Computed effective electron mass and minimum direct gap of selected crystals of space group R-3m

The table below lists the effective electron mass and minimum direct gap of 12 crystals of space group R-3m, as calculated with r2SCAN in GPAW. The mean atomic mass in the table is not a result of the calculations but follows directly from the chemical formula.

```
crystal     electron mass (mₑ)  mean atomic mass (u)  minimum direct gap (eV)
K2CaC2O6                   0.9                 21.66                     5.14
LiCoO2                     1.6                 24.47                     1.91
K2SrC2O6                   0.7                 25.98                     4.50
Sc3Zn2InO8                 0.4                 36.32                     3.63
Sr2HgB2O6                  0.4                 44.86                     2.04
ScAgO2                     0.6                 46.21                     3.22
KICl2                      1.1                 59.22                     2.63
LaAgO2                     0.8                 69.69                     3.44
RbICl2                     1.1                 70.82                     2.64
InAg7O4                    0.3                 77.83                     0.89
CsICl2                     1.1                 82.68                     2.79
CsLaS2                     0.6                 83.98                     3.01
```

Of all entries, the effective electron mass is largest for LiCoO2 and smallest for InAg7O4, the values being 1.6 mₑ and 0.3 mₑ respectively. Comparing the effective electron mass with the mean atomic mass across the table reveals no evident trend. A mean effective electron mass of 1.1 mₑ is found for the 3 entries that contain chlorine, compared with 0.7 mₑ for the rest of the table.